All 11 tantalum vacancies in the table were run through the unnamed plane-wave code with PBE to obtain their density of states near the Fermi level, outward shift of the neighbours and maximum shift of a host atom.

| crystal | crystal structure | defect | DOS within 0.4 eV of the Fermi level (states/eV per atom) | mean outward shift of neighbours (Å) | max. shift of a host atom (Å) |
|---|---|---|---|---|---|
| Ta2Ag | Cmmm | Ta vacancy (14-fold site), cell of 35 atoms | 0.93 | −0.059 | 0.306 |
| TaWO4 | P-42_1m | Ta vacancy, cell of 23 atoms | 0.41 | 0.119 | 0.360 |
| Ta5Ge3 | I4/mcm | Ta vacancy (4-fold site), cell of 31 atoms | 0.39 | −0.263 | 0.265 |
| TaVC2 | R-3m | Ta vacancy, cell of 27 atoms | 0.39 | 0.006 | 0.150 |
| TiTaSi4 | F222 | Ta vacancy, cell of 35 atoms | 0.34 | −0.076 | 0.202 |
| Ti3Ta3Si2C4 | P3m1 | Ta vacancy (site 1 of 3), cell of 47 atoms | 0.33 | −0.001 | 0.154 |
| TaW2N3 | P-6m2 | Ta vacancy, cell of 23 atoms | 0.32 | 0.077 | 0.099 |
| Ta7NbC8 | C2/m | Ta vacancy (site 1 of 4), cell of 31 atoms | 0.31 | 0.042 | 0.095 |
| TaWN2 | Pmm2 | Ta vacancy (site 2 of 2), cell of 23 atoms | 0.30 | 0.102 | 0.124 |
| Ta2VN3 | P3 | Ta vacancy (site 4 of 4), cell of 35 atoms | 0.27 | 0.059 | 0.177 |
| Ta2NbN3 | P-6 | Ta vacancy (6-fold site), cell of 35 atoms | 0.21 | 0.076 | 0.110 |

The Ta vacancy in TaWO4 has the largest maximum shift of a host atom of the set, 0.360 Å, while the smallest maximum shift of a host atom is that of the Ta vacancy in Ta7NbC8, 0.095 Å. As a rule, though with exceptions, the density of states near the Fermi level is higher in crystals whose maximum shift of a host atom is larger.

Not every pair follows the tendency. The maximum shift of a host atom of the Ta vacancy in Ta2VN3 is larger than that of the Ta vacancy in TaW2N3 (0.177 Å versus 0.099 Å), while its density of states near the Fermi level of 0.27 states/eV per atom is lower than the 0.32 states/eV per atom of the Ta vacancy in TaW2N3. One more exception: the Ta vacancy in Ta2NbN3 has a larger maximum shift of a host atom than the Ta vacancy in Ta7NbC8 (0.110 Å against 0.095 Å), and yet its density of states near the Fermi level of 0.21 states/eV per atom is lower than the Ta vacancy in Ta7NbC8's 0.31 states/eV per atom. Averaged over the 4 crystals that contain nitrogen, the maximum shift of a host atom is 0.128 Å. The remaining crystals average 0.219 Å.